**Band gap, density of states near the Fermi level and density of crystals of space group P-4m2 that contain silicon**

The rows hold 16 crystals of space group P-4m2 that contain silicon. Their band gap, density of states near the Fermi level and density are calculated values, obtained with PBE in VASP 6.6.1.

```
crystal      band gap (eV)  DOS within 0.2 eV of the Fermi level (states/eV per atom)  density (g/cm³)
SiGe2Sn               0.00                                                      0.027             4.73
Si7C                  0.00                                                      0.039             2.46
SiGe2C                0.00                                                      0.067             4.52
SiGe2Pb               0.00                                                      0.111             5.84
Si3C                  0.00                                                      0.123             2.69
Si2GeC                0.00                                                      0.188             3.82
SnGeSiC               0.00                                                      0.214             5.13
HfSiGe2               0.00                                                      0.443             5.78
Co2PdPtSi2            0.00                                                      0.511             9.49
La2FeCoSi2            0.00                                                      0.527             6.21
TaSiC2                0.00                                                      0.529             7.73
Hf2CoPt3Si4           0.00                                                      0.550            11.98
Hf2CoNi3Si4           0.00                                                      0.572             8.61
WSiC2                 0.00                                                      0.696             8.20
MoSiC2                0.00                                                      0.702             5.18
La2FeMoSi2            0.00                                                      1.139             6.31
```

Sort the rows by density of states near the Fermi level, and the density mostly rises along with it. Compare MoSiC2 with Co2PdPtSi2. The density of states near the Fermi level is 0.702 states/eV per atom for MoSiC2 and 0.511 states/eV per atom for Co2PdPtSi2. The density is 5.18 g/cm³ and 9.49 g/cm³. So MoSiC2 has the higher density of states near the Fermi level and yet the lower density. Hf2CoPt3Si4 has the highest density in the table, 11.98 g/cm³. Si7C has the lowest density, 2.46 g/cm³.